# Values of mean nearest-neighbour distance and ionisation energy for films that contain arsenic

We calculated the mean nearest-neighbour distance and ionisation energy of 10 films that contain arsenic with PBE, using GPAW 26.7.0, and collected the results in this table.

```
crystal            crystal structure    film  mean nearest-neighbour distance (Å)  ionisation energy (eV)
Cd2As2O7(110)                   C2/m   5.6 Å                                 1.82                     7.4
AlBAs2(11-20)                    R3m   3.7 Å                                 2.11                     5.5
GaB2As3(100)                    Imm2   5.4 Å                                 2.14                     5.3
Ga2BAs3(100)                    Imm2   7.6 Å                                 2.21                     4.9
Al2AsP(010)                       Cm  17.9 Å                                 2.40                     5.5
AlAs(110)                zinc blende  14.2 Å                                 2.47                     5.3
Cd2AsCl(11-20)                  P3m1   9.0 Å                                 2.58                     5.1
GaIn2SbAs2(11-20)               P3m1   6.6 Å                                 2.61                     4.9
GaInBiAs(11-20)                  R3m   6.7 Å                                 2.61                     4.5
AlIn2Sb2As(11-20)               P3m1   9.0 Å                                 2.68                     4.8
```

At 2.68 Å, the mean nearest-neighbour distance of AlIn2Sb2As(11-20) is the largest mean nearest-neighbour distance here. The smallest mean nearest-neighbour distance is that of Cd2As2O7(110), at 1.82 Å. There is a general tendency here: the mean nearest-neighbour distance is mostly smaller where the ionisation energy is higher. Not every pair fits. The ionisation energy of Al2AsP(010) is higher than that of GaB2As3(100) (5.5 eV against 5.3 eV), and still the mean nearest-neighbour distance of Al2AsP(010) is larger (2.40 Å against 2.14 Å).